Computed minimum direct gaps of selected crystals that contain indium

Using GPAW with PBEsol, the minimum direct gaps of 9 crystals that contain indium were calculated, and they are listed in the following table. The mean atomic mass in the table is not a calculated result but follows directly from the formula.

| crystal | structure | minimum direct gap (eV) | mean atomic mass (u) |
|---|---|---|---|
| AlIn5N6 | P31m | 0.25 | 57 |
| Al5In3N8 | P3m1 | 0.40 | 37 |
| In2O3 | Pnma | 0.39 | 56 |
| YInN2 | Pm | 1.08 | 58 |
| InCu7O4 | C2/m | 0.47 | 52 |
| In2S3 | P6_1 | 1.64 | 65 |
| AlIn2N3 | C2/c | 1.20 | 50 |
| Al3InP4 | Pm | 1.66 | 40 |
| In2O3 | Pbcn | 0.91 | 56 |

The minimum direct gap does not follow the mean atomic mass in any clear way for these crystals. The minimum direct gap ranges from 0.25 eV for AlIn5N6 to 1.66 eV for Al3InP4. A similar mean atomic mass does not mean a similar minimum direct gap here: AlIn5N6 and YInN2 have 57 u and 58 u, but 0.25 eV and 1.08 eV.